Crystals of space group P-6m2: maximum zone-centre phonon frequency without LO shift, density and birefringence

For 8 crystals of space group P-6m2, maximum zone-centre phonon frequency without LO shift, density and birefringence were calculated with PBEsol, using VASP 6.6.1. The results are collected below. Mean atomic masses are taken from the formulas, not from the calculations.

| crystal | max. phonon at Γ, no LO shift (cm⁻¹) | mean atomic mass (u) | density (g/cm³) | birefringence, extraordinary less ordinary index |
|---|---|---|---|---|
| Mg3SeS2 | 376.38 | 36 | 3.2 | 0.086 |
| LuY2ScO6 | 648.23 | 49 | 5.9 | -0.012 |
| Y2AlGaO6 | 809.87 | 37 | 5.1 | -0.030 |
| La2LuScO6 | 645.30 | 59 | 6.4 | 0.008 |
| KSrSiO3F | 1110.10 | 32 | 2.9 | -0.073 |
| ZrSiO4 | 1174.14 | 31 | 2.2 | 0.007 |
| Mg4Se3S | 286.57 | 46 | 3.2 | 0.182 |
| SnSiO4 | 1178.58 | 35 | 2.6 | 0.024 |

At 1178.58 cm⁻¹, the maximum zone-centre phonon frequency without LO shift of SnSiO4 is the highest in the table. At 286.57 cm⁻¹, that of Mg4Se3S is the lowest. For most crystals, the higher the mean atomic mass, the lower the maximum zone-centre phonon frequency without LO shift. LuY2ScO6 and Mg3SeS2 go against this. LuY2ScO6 has the higher mean atomic mass (49 u against 36 u), yet its maximum zone-centre phonon frequency without LO shift, 648.23 cm⁻¹, is higher than that of Mg3SeS2, 376.38 cm⁻¹. The tendency likewise fails for La2LuScO6 and Mg4Se3S. With 59 u against 46 u, La2LuScO6 has the higher mean atomic mass, while its maximum zone-centre phonon frequency without LO shift (645.30 cm⁻¹) is higher than that of Mg4Se3S (286.57 cm⁻¹). Splitting the table by whether the crystals contain silicon gives a mean maximum zone-centre phonon frequency without LO shift of 1154.27 cm⁻¹ for those 3 and 553.27 cm⁻¹ for the others.